Electron affinity and band gap, computed for films with (11-20) faces

Listed here are 10 films with (11-20) faces with their electron affinity and band gap. The values come from calculations with r2SCAN, run in GPAW. Relaxed structures served as input, obtained beforehand with LDA.

```
crystal,crystal structure,film,electron affinity (eV),band gap (eV)
NaYF4(11-20),R-3m,7.7 Å,0.82,6.994
NaAlSeS(11-20),R3m,16.2 Å,2.68,2.430
GaP(11-20),wurtzite,7.6 Å,3.76,2.052
Ga3SbAsP(11-20),P3m1,4.0 Å,3.61,1.821
GaInBiAs(11-20),P3m1,4.3 Å,3.49,1.623
GaInAsP(11-20),R3m,8.1 Å,3.89,1.463
CdHgTeSe(11-20),P3m1,8.8 Å,4.21,1.414
GaBP2(11-20),R3m,7.0 Å,4.59,0.998
Al2BiAs(11-20),R3m,8.4 Å,3.99,0.937
BeGeAs2(11-20),R3m,7.6 Å,4.78,0.386
```

Between NaYF4(11-20), at 0.82 eV, and BeGeAs2(11-20), at 4.78 eV, lie all other electron affinities of the table. Crystals with a larger band gap tend to have a smaller electron affinity. Against the trend, GaP(11-20) combines a larger band gap than GaInBiAs(11-20) (2.052 eV versus 1.623 eV) with a larger electron affinity (3.76 eV versus 3.49 eV).